## Table of minimum direct gap and effective electron mass, crystals of three elements

Set: 12 crystals of three elements. Quantities: minimum direct gap and effective electron mass. Source: vdW-DF calculations in SIESTA. Before these calculations, the geometries were relaxed with PBE+D3(BJ). The column of mean atomic mass needs no calculation. The formula fixes it.

<table>
<tr><th>crystal</th><th>structure</th><th>minimum direct gap (eV)</th><th>mean atomic mass (u)</th><th>electron mass (mₑ)</th></tr>
<tr><td>ZnB2I8</td><td>P-3m1</td><td>0.452</td><td>100</td><td>0.57</td></tr>
<tr><td>WMoSe4</td><td>P-6m2</td><td>1.339</td><td>99</td><td>0.55</td></tr>
<tr><td>MgZrO3</td><td>P4mm</td><td>2.993</td><td>33</td><td>0.46</td></tr>
<tr><td>CdSn5O6</td><td>Cm</td><td>1.327</td><td>67</td><td>0.45</td></tr>
<tr><td>ZnSn5O6</td><td>Pmm2</td><td>1.600</td><td>63</td><td>0.44</td></tr>
<tr><td>ZnSiO3</td><td>C2/m</td><td>3.454</td><td>28</td><td>0.37</td></tr>
<tr><td>CdSiO3</td><td>C2/m</td><td>2.333</td><td>38</td><td>0.35</td></tr>
<tr><td>YAlO3</td><td>R3m</td><td>2.406</td><td>33</td><td>0.33</td></tr>
<tr><td>HgSiO3</td><td>C2/m</td><td>1.032</td><td>55</td><td>0.31</td></tr>
<tr><td>AlInO3</td><td>R3m</td><td>0.901</td><td>38</td><td>0.22</td></tr>
<tr><td>MgSnO3</td><td>P4mm</td><td>1.467</td><td>38</td><td>0.22</td></tr>
<tr><td>Ga4Se3S</td><td>P3m1</td><td>1.033</td><td>68</td><td>0.14</td></tr>
</table>

- The minimum direct gap spans from 0.452 eV for ZnB2I8 to 3.454 eV for ZnSiO3.
- In most cases, where the mean atomic mass is higher, the minimum direct gap is smaller.
- Compare WMoSe4 and AlInO3. WMoSe4 has the higher mean atomic mass, 99 u against 38 u. Its minimum direct gap, 1.339 eV, is still larger than the 0.901 eV of AlInO3.
- CdSn5O6 and HgSiO3 are another exception. CdSn5O6 has the higher mean atomic mass, 67 u against 55 u. Yet its minimum direct gap is larger, 1.327 eV against 1.032 eV.